The values in this table are calculated minimum direct gap and density for 8 crystals of space group P-42_1m, obtained with rev-vdW-DF2 as implemented in VASP.

```
crystal   minimum direct gap (eV)  density (g/cm³)
WS3                          1.12            3.756
HgWSO6                       1.80            6.809
HgWSeO6                      2.30            7.462
HgWTeO6                      2.51            7.758
CdMoSO6                      2.58            4.675
NbCl3O                       2.79            3.130
CdMoTeO6                     3.16            5.637
CdMoSeO6                     3.18            5.220
```

The minimum direct gap is largest for CdMoSeO6 (3.18 eV) and smallest for WS3 (1.12 eV). Sorting the crystals by minimum direct gap reveals no clear pattern in the density. The series CdMoSO6 2.58 eV, CdMoSeO6 3.18 eV, CdMoTeO6 3.16 eV shows no consistent rise or fall in the minimum direct gap down the group.